## Rubidium vacancies: maximum shift of a host atom, maximum atomic spin moment and outward shift of the neighbours

Calculations with PBEsol in VASP gave maximum shift of a host atom, maximum atomic spin moment and outward shift of the neighbours for 11 rubidium vacancies, as tabulated below.

```
crystal    crystal structure                                      defect  max. shift of a host atom (Å)  max. spin moment of an atom (μB)  mean outward shift of neighbours (Å)
Rb4MoS4                P-43m                Rb vacancy, cell of 35 atoms                          0.531                              1.24                                −0.069
RbVBr3              P6_3/mmc                Rb vacancy, cell of 29 atoms                          0.070                              2.47                                 0.032
RbNiCl3             P6_3/mmc                Rb vacancy, cell of 29 atoms                          0.063                              1.28                                 0.036
Rb2PtCl6               Fm-3m                Rb vacancy, cell of 35 atoms                          0.049                              0.10                                 0.043
RbKRhF6                F-43m                Rb vacancy, cell of 35 atoms                          0.070                              0.82                                 0.064
Rb2SnCl6               Fm-3m                Rb vacancy, cell of 35 atoms                          0.067                              0.03                                 0.066
CsRbSnBr6              F-43m                Rb vacancy, cell of 35 atoms                          0.077                              0.03                                 0.075
CsRbSnCl6              F-43m                Rb vacancy, cell of 35 atoms                          0.090                              0.03                                 0.087
Rb3InS3                 C2/m  Rb vacancy (next to 6 S), cell of 27 atoms                          0.474                              0.09                                 0.171
RbH                rock salt                Rb vacancy, cell of 31 atoms                          0.208                              0.04                                 0.208
Rb2S                    Pnma  Rb vacancy (3-fold site), cell of 23 atoms                          0.326                              0.08                                 0.256
```

Values of outward shift of the neighbours range from −0.069 Å for the Rb vacancy in Rb4MoS4 to 0.256 Å for the Rb vacancy in Rb2S. The table shows a tendency for outward shift of the neighbours to be smaller where maximum atomic spin moment is larger. The Rb vacancy in Rb3InS3 and the Rb vacancy in Rb2SnCl6 run against this tendency. The Rb vacancy in Rb3InS3 has the larger maximum atomic spin moment, 0.09 μB against 0.03 μB, yet its outward shift of the neighbours is larger: 0.171 Å against 0.066 Å.